### A table of maximum zone-centre phonon frequency without LO shift, volume per atom and minimum optical phonon frequency for crystals of space group P3m1

We calculated the maximum zone-centre phonon frequency without LO shift, volume per atom and minimum optical phonon frequency of 12 crystals of space group P3m1 with PBEsol in VASP 6.6.1, and the results are listed below.

\begin{tabular}{lrrr}
\hline
crystal & max. phonon at Γ, no LO shift (cm⁻¹) & volume per atom (Å³) & min. optical phonon at Γ (cm⁻¹) \\
\hline
CsTiTlH6 & 1574.0 & 14.68 & 59.5 \\
Al3Ga3AsN5 & 733.5 & 12.44 & 47.8 \\
TaWCN & 725.4 & 10.54 & 162.7 \\
ZnCd5S6 & 322.3 & 23.86 & 24.3 \\
LuCuHgAs2 & 213.6 & 21.34 & 46.0 \\
MgSnPbTe3 & 195.9 & 30.22 & 51.6 \\
MgZnCd2Se4 & 299.2 & 26.29 & 30.2 \\
TiAlCu & 295.5 & 14.43 & 88.1 \\
BaSrCdAs2 & 163.4 & 29.86 & 53.4 \\
AlGa3Sb4 & 318.9 & 28.75 & 36.8 \\
ZnHg2Se3 & 212.6 & 26.74 & 20.3 \\
AlAsN2 & 846.2 & 13.68 & 99.8 \\
\hline
\end{tabular}

As a rule of thumb, the maximum zone-centre phonon frequency without LO shift tends to be lower where the volume per atom is larger. There are exceptions. Not every crystal fits, though. CsTiTlH6 has a larger volume per atom than TaWCN (14.68 Å³ against 10.54 Å³), yet a higher maximum zone-centre phonon frequency without LO shift (1574.0 cm⁻¹ against 725.4 cm⁻¹).

ZnCd5S6 is a further exception. Its volume per atom is larger than that of TiAlCu (23.86 Å³ against 14.43 Å³), yet its maximum zone-centre phonon frequency without LO shift is higher than that of TiAlCu (322.3 cm⁻¹ against 295.5 cm⁻¹). The volume per atom ranges from 10.54 Å³ for TaWCN up to 30.22 Å³ for MgSnPbTe3.